The table lists change in volume per atom and distance to the site's neighbours for 17 point defects in crystals that contain aluminium, all calculated with PBE in Quantum ESPRESSO.

```
crystal	crystal structure	defect	change in volume (%)	mean distance to neighbours (Å)
Al2Pt	antifluorite	Si-doped, cell of 24 atoms	-0.7	2.513
SrCaAl4Si4	P2/m	25% In	3.9	2.671
AlGa3O6	Cm	16.7% Sn	6.2	2.157
La2AlGaO6	R-3	Sr-doped, cell of 30 atoms	0.1	2.541
AlGaSbP	I2_12_12_1	25% Ge	1.6	2.483
AlInCdO4	R3m	Pb-doped, cell of 28 atoms	5.6	2.226
ScAlN2	C2/m	11.1% Cd, +1% biaxial strain in the (11-20) plane	1.7	2.280
BaAl4	Immm	20% Rb, −3% biaxial strain in the (100) plane	-0.2	3.521
Al2GaN3	P6_3mc	16.7% C	1.9	2.024
ScAlO3	Pnma	8.33% As	24.9	2.690
Ga3AlN4	Cmmm	25% C	3.1	2.137
YSc4AlN6	C2	16.7% C	2.3	2.298
Al4NiPt	I422	25% Ag	2.9	2.729
MgAl3B8	P6/mmm	Pb-doped, cell of 48 atoms	3.8	2.696
TiAlCoNi	P4mm	25% W	-1.7	2.761
GaAlN2	P3m1	16.7% C	2.8	2.020
AlGaIn2P4	P3m1	Fe-doped, cell of 32 atoms	-0.4	2.391
```

No clear trend links the distance to the site's neighbours to the change in volume per atom here.